# Elemental crystals, calculated elastic constant C44 and estimated Vickers hardness

Calculations with PET-OMat-S in UPET were carried out for 6 elemental crystals. The table lists the resulting elastic constant C44 and estimated Vickers hardness.

```
crystal  structure  C44 (GPa)  estimated Vickers hardness (GPa)
Sn         diamond         24                              2.65
C              R-3        452                             71.21
Ge         diamond         52                              6.33
C          diamond        539                             74.47
Si            Ia-3         49                              7.69
Si         diamond         72                              9.03
```

As a rule, where the elastic constant C44 was higher, the estimated Vickers hardness was higher too. Against the tendency, Ge shows a higher elastic constant C44 than Si (Ia-3) (52 GPa vs. 49 GPa), while its estimated Vickers hardness is lower (6.33 GPa vs. 7.69 GPa). The elastic constant C44 was highest for C (diamond) (539 GPa) and lowest for Sn (24 GPa).